**Table of formation energy and mean nearest-neighbour distance for crystals of space group Cmc2_1 that contain tellurium**

Here we collect 7 crystals of space group Cmc2_1 that contain tellurium. For each, the formation energy and mean nearest-neighbour distance were calculated with PBE+D3(BJ), using GPAW.

```json
[
  {"crystal": "HfGeTe4", "formation energy (eV/atom)": -0.4679, "mean nearest-neighbour distance (Å)": 2.739},
  {"crystal": "ZrTiTe4", "formation energy (eV/atom)": -0.6288, "mean nearest-neighbour distance (Å)": 2.745},
  {"crystal": "ZrGeTe4", "formation energy (eV/atom)": -0.5251, "mean nearest-neighbour distance (Å)": 2.739},
  {"crystal": "MoTeC", "formation energy (eV/atom)": 0.4831, "mean nearest-neighbour distance (Å)": 2.200},
  {"crystal": "ZrPbTe4", "formation energy (eV/atom)": -0.4864, "mean nearest-neighbour distance (Å)": 2.878},
  {"crystal": "WTeC", "formation energy (eV/atom)": 0.5827, "mean nearest-neighbour distance (Å)": 2.222},
  {"crystal": "HfSiTe4", "formation energy (eV/atom)": -0.4379, "mean nearest-neighbour distance (Å)": 2.694}
]
```

For the mean nearest-neighbour distance, the two extremes are ZrPbTe4, at 2.878 Å, and MoTeC, at 2.200 Å. Crystals with a larger mean nearest-neighbour distance mostly have a lower formation energy, although this is a tendency rather than a strict rule. Compare ZrPbTe4 with ZrTiTe4. Although the mean nearest-neighbour distance of ZrPbTe4 (2.878 Å) is larger than that of ZrTiTe4 (2.745 Å), the formation energy of ZrPbTe4 (−0.4864 eV/atom) is higher than that of ZrTiTe4 (−0.6288 eV/atom).